### Computed longitudinal speed of sound and elastic constant C44 of selected crystals of space group R-3m

Below are the longitudinal speed of sound and elastic constant C44 of 9 crystals of space group R-3m. The values are results of SevenNet-0+D3(BJ) calculations carried out with SevenNet 0.13.0. The mean atomic mass depends only on the formula and is therefore not a calculated result.

| crystal | longitudinal speed of sound (km/s) | C44 (GPa) | mean atomic mass (u) |
|---|---|---|---|
| RbKSn2O3 | 3.19 | 9 | 58.57 |
| Cs2CdTe2O6 | 3.43 | 11 | 66.31 |
| Y6ScInN8 | 6.69 | 82 | 50.33 |
| ScGa6InN8 | 6.71 | 86 | 43.14 |
| Y4Zr3HfO14 | 6.93 | 90 | 46.90 |
| Y4HfGe3O14 | 7.05 | 105 | 44.36 |
| Y4HfSi3O14 | 7.79 | 122 | 38.29 |
| TiSiO4 | 8.96 | 20 | 23.32 |
| ScAl6InN8 | 9.04 | 141 | 27.11 |

With 141 GPa, ScAl6InN8 has the highest elastic constant C44 in the table, while RbKSn2O3 has the lowest, 9 GPa. The longitudinal speed of sound and the elastic constant C44 tend to increase together: crystals with a higher longitudinal speed of sound mostly have a higher elastic constant C44. One exception is TiSiO4. Its longitudinal speed of sound is higher than that of Y4Zr3HfO14 (8.96 km/s against 6.93 km/s), but its elastic constant C44, 20 GPa, is lower than that of Y4Zr3HfO14, 90 GPa. Separating the 3 crystals that contain hafnium from the others gives mean elastic constants C44 of 106 GPa and 58 GPa, respectively.